The following table holds calculated formation energy, volume per atom and net spin moment per atom outside the frozen 4f shells for 8 crystals that contain arsenic. The calculations used PBE and were run in VASP.

<table>
<tr><th>crystal</th><th>structure</th><th>formation energy (eV/atom)</th><th>volume per atom (Å³)</th><th>net moment per atom, without frozen 4f (μB)</th></tr>
<tr><td>Pr2Mn3Cu9As7</td><td>Pm</td><td>−0.322</td><td>16.28</td><td>0.2</td></tr>
<tr><td>HoMn2AsC</td><td>Cmcm</td><td>−0.514</td><td>13.93</td><td>0.5</td></tr>
<tr><td>Ho2Co6As5</td><td>I4/mmm</td><td>−0.553</td><td>15.11</td><td>0.2</td></tr>
<tr><td>TbMnIrAs2</td><td>P4/nmm</td><td>−0.621</td><td>18.37</td><td>0.0</td></tr>
<tr><td>TbNi4As2</td><td>P4_2/mnm</td><td>−0.627</td><td>14.18</td><td>0.0</td></tr>
<tr><td>TbCoAs</td><td>P6_3/mmc</td><td>−0.854</td><td>18.48</td><td>0.1</td></tr>
<tr><td>Sm3MnAs2</td><td>Pnma</td><td>−0.855</td><td>23.64</td><td>0.0</td></tr>
<tr><td>Er3Ni6As2P4</td><td>Immm</td><td>−0.921</td><td>14.55</td><td>0.0</td></tr>
</table>

- The net spin moment per atom outside the frozen 4f shells and the formation energy mostly rise together: crystals with a larger net spin moment per atom outside the frozen 4f shells usually show a higher formation energy.
- The tendency does not hold for TbCoAs and TbMnIrAs2. Although TbCoAs has a larger net spin moment per atom outside the frozen 4f shells (0.1 μB, compared with 0.0 μB), its formation energy is lower: −0.854 eV/atom against −0.621 eV/atom.
- Of the crystals in the table, Pr2Mn3Cu9As7 has the highest formation energy, −0.322 eV/atom, and Er3Ni6As2P4 the lowest formation energy, −0.921 eV/atom.